**Crystals of space group I-43d: density and mean nearest-neighbour distance**

Table lists 15 crystals of space group I-43d with density and mean nearest-neighbour distance, calculated with r2SCAN in VASP 6.6.1. The mean atomic mass needs no calculation and is given from the formula.

```
crystal    density (g/cm³)  mean atomic mass (u)  mean nearest-neighbour distance (Å)
Ba4As3               5.174                 110.6                               3.3161
La4Bi3               8.154                 168.9                               3.2904
La4Sb3               6.659                 131.6                               3.2324
In                   7.186                 114.8                               3.1938
Y3Au3Sb4             9.189                 134.5                               2.8580
La4Rh3               7.912                 123.5                               2.8453
Ga                   6.463                  69.7                               2.8018
Zr3As4               6.988                  81.9                               2.7884
Al                   2.614                  27.0                               2.7609
La3Pd3As4            7.681                 103.6                               2.7595
Hf3As4              10.450                 119.3                               2.7467
Sn3N4                6.583                  58.9                               2.0570
Ge3N4                5.748                  39.1                               1.8480
Lu2C3               10.047                  77.2                               1.7775
Si3N4                3.486                  20.0                               1.7433
```

Hf3As4 has the highest density in the table, 10.450 g/cm³. Al has the lowest, 2.614 g/cm³. Where the mean atomic mass is higher, the density is mostly higher too. Exception: La4Sb3 has the higher mean atomic mass (131.6 u vs 77.2 u for Lu2C3), but its density is lower (6.659 g/cm³ vs 10.047 g/cm³). La4Sb3 is the less dense of the two even though its atoms are heavier. The reason is space: the volume per atom is 32.81 Å³ for La4Sb3, against 12.76 Å³ for Lu2C3.